The following table gathers the mean nearest-neighbour distance and layer spacing of 19 sheets that contain tungsten. All values come from calculations with PET-OMAD-S+D3(BJ), carried out in UPET 0.3.1.

```
crystal                    form  mean nearest-neighbour distance (Å)  layer spacing (Å)
W2MoTeS5               2 layers                               2.4185             6.1300
W2SeS3                 4 layers                               2.4085             5.9679
WSeS                   3 layers                               2.4318             6.0235
WMo2S6                 4 layers                               2.3817             5.8183
WMoO4                  2 layers                               2.0134             5.0544
WMoSe2S2               2 layers                               2.4227             6.0000
W2TeS3                 2 layers                               2.4421             6.2573
WPBr                   5 layers                               2.4737             6.2348
WTeS      turned 180°, S over W                               2.5048             6.2768
WMoS4                  2 layers                               2.3833             5.8788
W5Se4S6                2 layers                               2.4185             6.0463
Cu2WS4                 2 layers                               2.2429             4.8015
W3SeS5                 2 layers                               2.4019             5.9419
W2MoS6                 2 layers                               2.3856             5.8467
WS2          parallel, S over S                               2.3904             6.4534
W2Se3S                 2 layers                               2.4512             6.1760
WMoTeSe3               2 layers                               2.5398             6.4193
WTeSe                  4 layers                               2.5816             6.4519
WO2                    2 layers                               2.0301             5.0835
```

The layer spacing ranges from 4.8015 Å for Cu2WS4 up to 6.4534 Å for WS2. On the whole, crystals with a larger mean nearest-neighbour distance also tend to have a larger layer spacing, although the trend is not without exceptions. WSeS is one case that doesn't fit. Its mean nearest-neighbour distance of 2.4318 Å is larger than the 2.3904 Å of WS2. Its layer spacing of 6.0235 Å is smaller than the 6.4534 Å of WS2. For the 5 crystals that contain tellurium, the mean layer spacing is 6.3071 Å, and for all the others it is 5.8091 Å.